**Substitution energy and density of states near the Fermi level of gallium-doped crystals**

Below are 8 gallium-doped crystals. For each, substitution energy and density of states near the Fermi level were computed with PBE in VASP 6.6.1.

```
crystal   crystal structure                                                               defect  substitution energy (eV)  DOS within 0.4 eV of the Fermi level (states/eV per atom)
Cr3Si                 Pm-3n                                           Ga-doped, cell of 32 atoms                       1.2                                                      0.710
TaW3Si8              I4/mmm                                           Ga-doped, cell of 24 atoms                       0.7                                                      0.258
Zr2Au                I4/mmm                                           Ga-doped, cell of 27 atoms                       0.5                                                      0.745
Al3Ni2                P-3m1                                           Ga-doped, cell of 30 atoms                       0.3                                                      0.293
ZrAl3                I4/mmm                                           Ga-doped, cell of 36 atoms                       0.0                                                      0.358
Zn2Al5                 C2/m  Ga-doped, +1.5% biaxial strain in the (001) plane, cell of 35 atoms                       0.0                                                      0.371
CaAg                   Cmcm                                           Ga-doped, cell of 24 atoms                      −0.1                                                      0.594
BaMg2Al2                 Cm                                           Ga-doped, cell of 30 atoms                      −0.4                                                      0.554
```

No crystal in the table exceeds Ga-doped Zr2Au in density of states near the Fermi level, at 0.745 states/eV per atom. None falls below Ga-doped TaW3Si8, at 0.258 states/eV per atom. No clear link between substitution energy and density of states near the Fermi level appears here. The mean density of states near the Fermi level is 0.394 states/eV per atom for the 4 crystals that contain aluminium, and 0.577 states/eV per atom for the rest.

Neutral defects only. Each energy assumes atoms are exchanged with the pure elements.